### Interlayer binding energy, mean nearest-neighbour distance and layer spacing for a set of sheets that contain bismuth

The table below lists the interlayer binding energy, mean nearest-neighbour distance and layer spacing of 7 sheets that contain bismuth, as calculated with PET-MAD-S 1.6+D3(BJ) in UPET.

| crystal | form | binding energy of the two layers (J/m²) | mean nearest-neighbour distance (Å) | layer spacing (Å) |
|---|---|---|---|---|
| Bi2S3 | parallel, S over S | 0.16 | 2.771 | 10.1945 |
| BiSbTe3 | turned 180°, Te over a deeper Te | 0.31 | 3.051 | 10.6339 |
| Bi2Te2S | parallel, Te over S | 0.33 | 3.012 | 10.1413 |
| BiSbTe2Se | turned 180°, Te over Se | 0.33 | 3.010 | 10.2992 |
| Bi2Te2Se | parallel, Te over Se | 0.33 | 3.049 | 10.2188 |
| BiSbS3 | parallel, S over Bi | 0.33 | 2.728 | 9.3279 |
| BiSbTeSe2 | turned 180°, Se over Te | 0.33 | 2.892 | 9.9562 |

Crystals with a larger mean nearest-neighbour distance tend, on the whole, to have a larger layer spacing as well. Bi2Te2S departs from this trend. Its mean nearest-neighbour distance is larger than that of Bi2S3 (3.012 Å against 2.771 Å), yet its layer spacing is smaller (10.1413 Å against 10.1945 Å).